This table holds maximum atomic spin moment and work function of 6 films with (10-10) faces that contain ruthenium. Each value is a PBE result from VASP.

| crystal | crystal structure | film | max. spin moment of an atom (μB) | work function (eV) |
|---|---|---|---|---|
| Al2Ru(10-10) | – | 7 Å, Ru at the surface | 0.328 | 4.36 |
| CoRu(10-10) | P-3m1 | 6.9 Å | 1.766 | 4.73 |
| FeRu4(10-10) | – | 12 Å, Fe at the surface | 2.661 | 4.73 |
| Fe4Ni3Ru2(10-10) | – | 10 Å, Ru at the surface | 2.619 | 4.76 |
| CoRu4(10-10) | – | 12 Å, Co at the surface | 1.516 | 4.85 |
| Co4Ru(10-10) | – | 11 Å, Ru at the surface | 1.703 | 4.88 |

Of all entries, Co4Ru(10-10) shows the largest work function (4.88 eV) and Al2Ru(10-10) the smallest (4.36 eV). Here the maximum atomic spin moment varies without a clear connection to the work function. Of the crystals listed, 3 contain cobalt. For them the work function averages 4.82 eV. The remaining crystals average 4.62 eV.